Using the unnamed code at the r2SCAN+D3(BJ) level, we obtain the mean nearest-neighbour distance and effective electron mass for 11 crystals of four elements. The table below summarizes them.

```
crystal            mean nearest-neighbour distance (Å)  electron mass (mₑ)
Sc2TaVO8 (I-4)                                    1.87               3.418
H4CSN2 (Pmc2_1)                                   1.14               2.143
Mg2AsPSe6 (R3)                                    2.35               0.605
GeSn3Se2S6 (P1)                                   2.35               0.329
Sc3Ga2InN6 (R3)                                   2.01               0.221
AlBAsN (P-6m2)                                    1.87               0.189
GaIn3Se2S2 (Pm)                                   2.49               0.175
Bi3SbSe4S2 (Pm)                                   2.81               0.160
Zn5CdTe5Se (P3m1)                                 2.60               0.145
Cu6Hg3As4S12 (R3)                                 2.30               0.142
GaIn3Se3S (Pm)                                    2.52               0.140
```

- Bi3SbSe4S2 shows the largest mean nearest-neighbour distance in the table (2.81 Å), while H4CSN2 shows the smallest (1.14 Å).
- The table shows a general tendency for the mean nearest-neighbour distance to drop as the effective electron mass grows.
- Mg2AsPSe6 and AlBAsN depart from the trend. With an effective electron mass of 0.605 mₑ, Mg2AsPSe6 exceeds AlBAsN (0.189 mₑ), yet the mean nearest-neighbour distance of Mg2AsPSe6, 2.35 Å, is larger than that of AlBAsN, 1.87 Å.
- A comparison of GaIn3Se2S2 with Cu6Hg3As4S12 gives one more exception. The effective electron mass is larger for GaIn3Se2S2 (0.175 mₑ) than for Cu6Hg3As4S12 (0.142 mₑ), but the mean nearest-neighbour distance is larger for GaIn3Se2S2 (2.49 Å) than for Cu6Hg3As4S12 (2.30 Å).